### Summary of density of states near the Fermi level, volume per atom and formation energy across crystals of space group P-6m2

Calculated density of states near the Fermi level, volume per atom and formation energy for 7 crystals of space group P-6m2 are tabulated here. Method: PBEsol, program: VASP.

| crystal | DOS within 0.2 eV of the Fermi level (states/eV per atom) | volume per atom (Å³) | formation energy (eV/atom) |
|---|---|---|---|
| Na4SrSeC | 0.23 | 24.3 | 0.10 |
| LiZn7 | 0.20 | 14.0 | -0.04 |
| Zn3Ge3B2C2 | 0.21 | 12.8 | 0.67 |
| TaRuN2 | 0.89 | 10.4 | -0.23 |
| HfTa2NbN4 | 0.19 | 10.6 | -1.45 |
| TaNbAl6 | 0.47 | 15.7 | -0.20 |
| MgScInC | 0.52 | 18.4 | -0.18 |

Knowing the formation energy of a crystal here says little about its density of states near the Fermi level. Crystals that contain tantalum, 3 in all, show a mean density of states near the Fermi level of 0.52 states/eV per atom. For the others the mean is 0.29 states/eV per atom. The density of states near the Fermi level is highest for TaRuN2 and lowest for HfTa2NbN4, at 0.89 states/eV per atom and 0.19 states/eV per atom.